# Calculated values: density and mean nearest-neighbour distance of crystals that contain zirconium

Calculations with PBE, performed in CP2K, provide the density and mean nearest-neighbour distance of the 15 crystals that contain zirconium shown below. Unlike the other columns, the mean atomic mass is derived from the formula rather than from the calculations.

```json
[
  {"crystal": "SrZrO3", "structure": "I4/mcm", "density (g/cm³)": 5.24, "mean atomic mass (u)": 45.4, "mean nearest-neighbour distance (Å)": 2.219},
  {"crystal": "ZrPb3", "structure": "I4/mmm", "density (g/cm³)": 10.72, "mean atomic mass (u)": 178.2, "mean nearest-neighbour distance (Å)": 3.199},
  {"crystal": "ZrHfSO3", "structure": "Amm2", "density (g/cm³)": 6.53, "mean atomic mass (u)": 58.3, "mean nearest-neighbour distance (Å)": 2.174},
  {"crystal": "ZrWSe5", "structure": "I4mm", "density (g/cm³)": 3.84, "mean atomic mass (u)": 95.7, "mean nearest-neighbour distance (Å)": 2.425},
  {"crystal": "ZrHf2NbSe8", "structure": "P-4m2", "density (g/cm³)": 6.88, "mean atomic mass (u)": 97.7, "mean nearest-neighbour distance (Å)": 2.676},
  {"crystal": "BaZrAg2O4", "structure": "C2/m", "density (g/cm³)": 5.58, "mean atomic mass (u)": 63.5, "mean nearest-neighbour distance (Å)": 2.150},
  {"crystal": "Zr4Ti3VSi8", "structure": "Pm", "density (g/cm³)": 5.01, "mean atomic mass (u)": 49.0, "mean nearest-neighbour distance (Å)": 2.540},
  {"crystal": "Zr5C2N3", "structure": "R-3m", "density (g/cm³)": 6.86, "mean atomic mass (u)": 52.2, "mean nearest-neighbour distance (Å)": 2.316},
  {"crystal": "Zr2TiC3", "structure": "Immm", "density (g/cm³)": 6.02, "mean atomic mass (u)": 44.4, "mean nearest-neighbour distance (Å)": 2.274},
  {"crystal": "ZrHfCN", "structure": "R3m", "density (g/cm³)": 10.01, "mean atomic mass (u)": 73.9, "mean nearest-neighbour distance (Å)": 2.290},
  {"crystal": "ZrTiSe4", "structure": "P-4m2", "density (g/cm³)": 5.45, "mean atomic mass (u)": 75.8, "mean nearest-neighbour distance (Å)": 2.649},
  {"crystal": "ZrHf2NbS8", "structure": "P-4m2", "density (g/cm³)": 5.48, "mean atomic mass (u)": 66.5, "mean nearest-neighbour distance (Å)": 2.528},
  {"crystal": "ZrSnPb2O6", "structure": "Pmm2", "density (g/cm³)": 8.10, "mean atomic mass (u)": 72.0, "mean nearest-neighbour distance (Å)": 2.145},
  {"crystal": "ZrTaGe2", "structure": "Pmm2", "density (g/cm³)": 9.42, "mean atomic mass (u)": 104.4, "mean nearest-neighbour distance (Å)": 2.811},
  {"crystal": "Zr3HfSe8", "structure": "R-3m", "density (g/cm³)": 6.70, "mean atomic mass (u)": 90.3, "mean nearest-neighbour distance (Å)": 2.688}
]
```

Across the table, the mean nearest-neighbour distance is usually larger where the mean atomic mass is higher. The tendency does not hold for ZrSnPb2O6 and Zr4Ti3VSi8: ZrSnPb2O6 has the higher mean atomic mass of the two, 72.0 u against 49.0 u, but its mean nearest-neighbour distance, 2.145 Å, is smaller than that of Zr4Ti3VSi8, 2.540 Å. The comparison of BaZrAg2O4 with Zr2TiC3 also runs against the tendency. With a mean atomic mass of 63.5 u, compared with 44.4 u for Zr2TiC3, BaZrAg2O4 has the higher mean atomic mass of the two, but its mean nearest-neighbour distance is smaller: 2.150 Å against 2.274 Å. Values of the mean nearest-neighbour distance extend from 3.199 Å in the case of ZrPb3 to 2.145 Å in the case of ZrSnPb2O6.